## Calculated values of work function and density of states near the Fermi level for films that contain molybdenum

For 7 films that contain molybdenum, we calculated the work function and density of states near the Fermi level with rSCAN, using GPAW. The results are given below. The calculations start from structures previously relaxed with PBEsol.

```
crystal         crystal structure                     film  work function (eV)  DOS within 0.2 eV of the Fermi level (states/eV per atom)
MoGe2(001)                 I4/mmm                   16.4 Å               4.554                                                        0.4
MoSiGe(110)                  I4mm                   11.5 Å               4.235                                                        0.5
WMoSi4(010)                P2_1/m                    6.8 Å               4.321                                                        0.6
Ta2Cr3Mo5(010)                  –  11 Å, Ta at the surface               5.110                                                        0.8
WMoN(100)                   I-4m2                    4.2 Å               4.095                                                        0.8
CrMo(010)                       –  11 Å, Cr at the surface               4.696                                                        0.9
NiMo(110)                  P4/mmm                    7.4 Å               4.418                                                        1.0
```

Ta2Cr3Mo5(010) has the largest work function in the table, and WMoN(100) has the smallest work function. No systematic trend connects the work function with the density of states near the Fermi level in the table.